**Calculated band gap, elastic constant C13 and Young's modulus of crystals of space group I-42m**

Listed below are the band gap, elastic constant C13 and Young's modulus of 12 crystals of space group I-42m. None of the values is taken from experiment: each was calculated with PBE, with VASP 6.6.1 used for the runs.

```
crystal   band gap (eV)  C13 (GPa)  Young's modulus (GPa)
Si7Pb             0.000       49.7                    124
Si7C              0.380       70.9                    184
KNbAg2S4          0.906       30.6                     19
KAg2PS4           1.243       30.9                     35
KTaAg2S4          1.256       30.3                     19
Al4As3P           1.403       52.0                    104
Be3HgO4           1.619      130.1                    195
Li3PSe4           1.881       23.2                     27
KLi2PS4           2.463       18.4                     41
Be3CdO4           3.007      135.8                    205
ZnBe3O4           4.307      141.5                    267
MgBe3O4           5.686      142.0                    252
```

A tendency can be seen in the table: where the elastic constant C13 is higher, the Young's modulus is usually higher too. If KNbAg2S4 is compared with KLi2PS4, the tendency is seen to be reversed. The elastic constant C13 of KNbAg2S4 (30.6 GPa) is higher than that of KLi2PS4 (18.4 GPa), whereas its Young's modulus (19 GPa) is lower than that of KLi2PS4 (41 GPa). The highest elastic constant C13 in the table is found for MgBe3O4, at 142.0 GPa, and the lowest elastic constant C13 for KLi2PS4, at 18.4 GPa.